Calculated values of bulk modulus and volume per atom are given below for 9 crystals that contain yttrium. All calculations used r2SCAN and were run in VASP 6.6.1.

\begin{tabular}{lrr}
\hline
crystal & bulk modulus (GPa) & volume per atom (Å³) \\
\hline
YB2C2 (P4/mbm) & 183.64 & 10.2 \\
YSc2AlN4 (R-3m) & 206.63 & 11.4 \\
YSc2N3 (I4/mmm) & 189.90 & 12.6 \\
Y3GaN4 (R-3m) & 176.32 & 13.3 \\
YGaN2 (P3m1) & 134.52 & 14.8 \\
Y2AlInN4 (P-4m2) & 126.81 & 14.9 \\
YP (rock salt) & 89.31 & 22.9 \\
Y2InCu (P4/mmm) & 67.96 & 24.1 \\
SrYPb6 (Fm-3m) & 46.81 & 29.9 \\
\hline
\end{tabular}

The highest bulk modulus belongs to YSc2AlN4 (206.63 GPa) and the lowest to SrYPb6 (46.81 GPa). Crystals whose bulk modulus is higher mostly show a smaller volume per atom. Compare YSc2AlN4 with YB2C2: bulk modulus 206.63 GPa against 183.64 GPa, volume per atom 11.4 Å³ against 10.2 Å³. Here the higher bulk modulus comes with a larger volume per atom, contrary to the tendency. The 5 crystals that contain nitrogen have a mean bulk modulus of 166.84 GPa, against 96.93 GPa for the remainder.